Listed below are 8 crystals that contain sulfur together with their band gaps, as calculated with PBE using VASP. The crystal structures used in these calculations had previously been relaxed with r2SCAN+D3(BJ). Unlike the other columns, the mean atomic mass is obtained from the formula rather than from the calculations.

| crystal | structure | mean atomic mass (u) | band gap (eV) |
|---|---|---|---|
| Sn3Se4S2 | C2/m | 82 | 0.87 |
| HfSnSe2S2 | P3m1 | 87 | 0.65 |
| ZrSnSe2S2 | P3m1 | 72 | 0.56 |
| ZrSeS | C2/m | 67 | 0.45 |
| ZrSnSe2S2 | Cm | 72 | 0.00 |
| NbWSe3S | P3m1 | 91 | 0.00 |
| NbSnSe2S2 | P3m1 | 72 | 0.00 |
| Hf2TeSe2S | P3m1 | 112 | 0.00 |

Here the mean atomic mass varies without clear regard to the band gap.

The calculations say nothing about whether these crystals can all be made. Some of them exist only on paper.